# Table of defect formation energy, density of states near the Fermi level, outward shift of the neighbours and maximum shift of a host atom for germanium vacancies

Listed below are 11 germanium vacancies. Their defect formation energy, density of states near the Fermi level, outward shift of the neighbours and maximum shift of a host atom were calculated in GPAW 26.7.0 with PBE.

```
crystal   crystal structure                                                defect  defect formation energy (eV)  DOS within 0.4 eV of the Fermi level (states/eV per atom)  mean outward shift of neighbours (Å)  max. shift of a host atom (Å)
Ge4SnC                 P3m1           Ge vacancy (next to 4 Ge), cell of 23 atoms                           0.2                                                        0.3                                -0.609                          1.923
Si2Ge5Sn               P3m1            Ge vacancy (site 2 of 5), cell of 31 atoms                           2.3                                                        0.1                                 0.471                          0.813
Ge3Sn                P6_3mc  Ge vacancy (next to 3 Ge and 1 Sn), cell of 31 atoms                           1.8                                                        0.2                                -0.080                          0.700
Si3Ge4Sn               P3m1            Ge vacancy (site 4 of 4), cell of 31 atoms                           2.9                                                        0.2                                -0.183                          0.639
Ge2Sn                  P3m1            Ge vacancy (site 7 of 8), cell of 35 atoms                           2.2                                                        0.2                                -0.275                          0.601
Ge3C                    R3m            Ge vacancy (next to 1 C), cell of 27 atoms                           0.0                                                        0.2                                 0.088                          0.533
W3Si4Ge2               Fmm2                          Ge vacancy, cell of 26 atoms                           1.8                                                        0.3                                -0.037                          0.202
AlGeAsSe             P4/mmm                          Ge vacancy, cell of 31 atoms                           0.0                                                        0.2                                 0.027                          0.168
Ti4Si3Ge               Fmmm                          Ge vacancy, cell of 31 atoms                           1.8                                                        0.7                                -0.055                          0.102
LaMn2Ge2             I4/mmm                          Ge vacancy, cell of 24 atoms                           3.0                                                        0.8                                -0.035                          0.101
Nb3Ge                 Pm-3n                          Ge vacancy, cell of 31 atoms                           4.4                                                        1.1                                 0.023                          0.025
```

Maximum shift of a host atom tends to fall as density of states near the Fermi level rises in this table. Against the trend, the Ge vacancy in Ge4SnC has a higher density of states near the Fermi level than the Ge vacancy in Ge2Sn, 0.3 states/eV per atom against 0.2 states/eV per atom, while its maximum shift of a host atom of 1.923 Å is larger than the 0.601 Å of the Ge vacancy in Ge2Sn. Crystals that contain tin (5 of them) average 0.935 Å in maximum shift of a host atom, against 0.189 Å for the others. The largest maximum shift of a host atom belongs to the Ge vacancy in Ge4SnC at 1.923 Å, the smallest maximum shift of a host atom to the Ge vacancy in Nb3Ge at 0.025 Å.